Using PET-OMAD-S in UPET 0.3.1, we computed the transverse speed of sound, elastic constant C11 and elastic constant C12 of 6 crystals of space group I4/mmm. The table summarizes what came out.

```
crystal,transverse speed of sound (km/s),C11 (GPa),C12 (GPa)
ScNi2Si2,3.24,209.1,86.5
V2In,2.99,204.3,133.3
LaRu2P2,2.87,287.4,114.6
BaAl4,2.69,78.4,33.3
CaPd2Ge2,2.01,138.6,47.4
Ag3BrCl2,1.17,64.2,53.1
```

In most rows, a higher elastic constant C11 is paired with a higher transverse speed of sound. Treat this as a tendency, not a rule. A counterexample: LaRu2P2 (elastic constant C11 287.4 GPa, transverse speed of sound 2.87 km/s) and ScNi2Si2 (elastic constant C11 209.1 GPa, transverse speed of sound 3.24 km/s). The elastic constant C11 of LaRu2P2 is higher, yet its transverse speed of sound is lower. The transverse speed of sound spans a range from 1.17 km/s for Ag3BrCl2 up to 3.24 km/s for ScNi2Si2.